Table of mean nearest-neighbour distance, band gap and lattice parameter b for crystals of space group Fmm2 that contain nitrogen

My calculations with PBEsol in GPAW gave the mean nearest-neighbour distance, band gap and lattice parameter b of the 6 crystals of space group Fmm2 that contain nitrogen shown in the table.

| crystal | mean nearest-neighbour distance (Å) | band gap (eV) | b (Å) |
|---|---|---|---|
| Na4PC4N3 | 1.70 | 3.091 | 10.9288 |
| Na4P3C4N | 1.83 | 2.369 | 10.5410 |
| Rb2Ti2Au2PN3 | 2.15 | 0.856 | 8.7955 |
| Rb2Ti2Cu2PN3 | 2.20 | 0.589 | 7.3454 |
| Rb2Ti2Ag2PN3 | 2.26 | 0.450 | 7.7113 |
| TaNb7N8 | 2.21 | 0.000 | 11.4153 |

In general I found that a larger mean nearest-neighbour distance goes together with a smaller band gap, but not in every case. I noticed at least one case that does not fit. With 2.26 Å, the mean nearest-neighbour distance of Rb2Ti2Ag2PN3 is larger than the 2.21 Å of TaNb7N8, but the band gap of Rb2Ti2Ag2PN3 is larger, at 0.450 eV against 0.000 eV.

Not all of these crystals are necessarily possible to make, and calculations like mine cannot show which are. Some exist only on paper.